## Point defects in crystals that contain gold: computed substitution energy and change in volume per atom

The following table holds the substitution energy and change in volume per atom of 7 point defects in crystals that contain gold. All values come from calculations with PBEsol in the unnamed code.

```
crystal,crystal structure,defect,substitution energy (eV),change in volume (%)
In3Ni5AgAu7,Amm2,"Al-doped, cell of 32 atoms",-0.666,-1.262
LaNiAuSn2,Cmme,"As-doped, cell of 30 atoms",-0.171,-1.146
Mg4Ag3Au,Im-3m,"Sn-doped, cell of 32 atoms",0.421,1.000
ZnGaAu,P-62m,"In-doped, cell of 27 atoms",1.407,2.451
Nb3Au2,I4/mmm,"Mo-doped, cell of 25 atoms",0.017,-0.618
In2CuAu3,P4mm,"Ag-doped, cell of 24 atoms",0.328,0.030
Al2Au,antifluorite,"Cu-doped, cell of 48 atoms",0.831,-0.783
```

The substitution energy is highest for In-doped ZnGaAu, at 1.407 eV, and lowest for Al-doped In3Ni5AgAu7, at -0.666 eV. The table shows a tendency for the change in volume per atom to increase with the substitution energy. Cu-doped Al2Au departs from this tendency. Its substitution energy is higher than that of Ag-doped In2CuAu3 (0.831 eV against 0.328 eV), but its change in volume per atom is smaller (-0.783 % against 0.030 %).